In a series of SIESTA calculations with PBE, the volume per atom and formation energy were determined for 14 crystals of space group P-6m2 that contain nitrogen, and the table summarizes the outcome.

| crystal | volume per atom (Å³) | formation energy (eV/atom) |
|---|---|---|
| AlGaPN | 16.118 | -0.0152 |
| MgSiN2 | 13.487 | 0.3583 |
| Sc2AgGeN4 | 13.357 | -0.6945 |
| HfGaN2F | 12.589 | -1.3018 |
| Zr5HfN6 | 12.144 | -1.9138 |
| ZrHfN2 | 12.021 | -1.8994 |
| HfNb5N6 | 10.966 | -1.4130 |
| Nb2WCN2 | 10.963 | -0.7697 |
| HfTiN2 | 10.784 | -1.7959 |
| TiNb2N3 | 10.623 | -1.4846 |
| NbMo2CN2 | 10.510 | -0.7692 |
| Nb2VN3 | 10.289 | -1.3150 |
| TiMoN2 | 9.989 | -1.2331 |
| CrW2MoN4 | 9.797 | -0.5842 |

In the present set, the volume per atom varies without any clear dependence on the formation energy.